## Data for crystals of space group Pm: band gap and effective electron mass

I used VASP 6.6.1 with mBJ to calculate the band gap and effective electron mass of 14 crystals of space group Pm. The table collects the results. The structures used here were relaxed beforehand with PBEsol. I did not calculate the mean atomic mass. It follows directly from the formula of each crystal.

| crystal | mean atomic mass (u) | band gap (eV) | electron mass (mₑ) |
|---|---|---|---|
| AlGa3SbAs3 | 72.83 | 0.704 | 0.1 |
| Mg3Zn3W2N8 | 46.80 | 3.771 | 1.9 |
| CdSiH2O4 | 25.81 | 4.263 | 0.4 |
| YScAl4N6 | 27.15 | 2.256 | 0.4 |
| Hf2GeN4 | 69.38 | 2.371 | 0.5 |
| Al3GaO6 | 24.67 | 5.117 | 0.5 |
| ZrHfGeSnO8 | 49.09 | 3.664 | 0.5 |
| RbNaH2O2 | 23.75 | 6.605 | 0.7 |
| GaIn3O6 | 51.02 | 2.918 | 0.3 |
| WPbO5 | 67.29 | 1.456 | 0.5 |
| NaTlH2O2 | 43.56 | 3.201 | 0.7 |
| MgCdSn2O4 | 54.77 | 1.401 | 0.5 |
| Cd4TeSeS2 | 90.04 | 1.586 | 0.2 |
| Ge5SnN8 | 42.42 | 2.831 | 0.3 |

The band gap ranges from 0.704 eV for AlGa3SbAs3 to 6.605 eV for RbNaH2O2. The band gap and the mean atomic mass tend to move in opposite directions, with some exceptions. One deviation concerns ZrHfGeSnO8 and YScAl4N6: with 3.664 eV against 2.256 eV, ZrHfGeSnO8 has the larger band gap, yet its mean atomic mass, 49.09 u, is higher than the 27.15 u of YScAl4N6. I split the table into the 3 crystals that contain hydrogen and the others. The mean band gap is 4.690 eV for the first group and 2.552 eV for the second.